## Results for point defects in crystals that contain nitrogen: maximum atomic spin moment and maximum gap near the Fermi level

For 11 point defects in crystals that contain nitrogen, the table gives the maximum atomic spin moment and maximum gap near the Fermi level. These are calculated values, obtained with PBE in GPAW 26.7.0. The crystal structures were relaxed beforehand with r2SCAN.

```
crystal     crystal structure                                      defect  max. spin moment of an atom (μB)  max. gap near the Fermi level (eV)
Y2ScInN4                   Cm                                      25% Ba                               0.1                                 0.9
Si2GeN4                    Pm                  Sb-doped, cell of 28 atoms                               0.2                                 1.6
HfGe5N8                   I-4                  Al-doped, cell of 28 atoms                               0.0                                 1.9
GaN                  wurtzite                  Fe-doped, cell of 48 atoms                               3.7                                 1.2
Al2GaInN4                 I-4                Ga vacancy, cell of 39 atoms                               0.2                                 1.4
Si3Ge3N8                   R3                  Sb-doped, cell of 28 atoms                               0.2                                 1.3
Sc2GaIn2N5                 Cm                   C-doped, cell of 30 atoms                               0.1                                 1.4
Al2InN3                Cmc2_1  Al vacancy (site 1 of 2), cell of 23 atoms                               0.2                                 0.7
Si5GeN8                    Pm                                      20% Ga                               0.2                                 3.5
Sr2ZnN2                I4/mmm                  Bi-doped, cell of 25 atoms                               0.2                                 0.6
NaNO3                    R-3c                                     16.7% F                               0.2                                 2.4
```

Sorting the crystals by maximum atomic spin moment does not put them in any recognizable order of maximum gap near the Fermi level.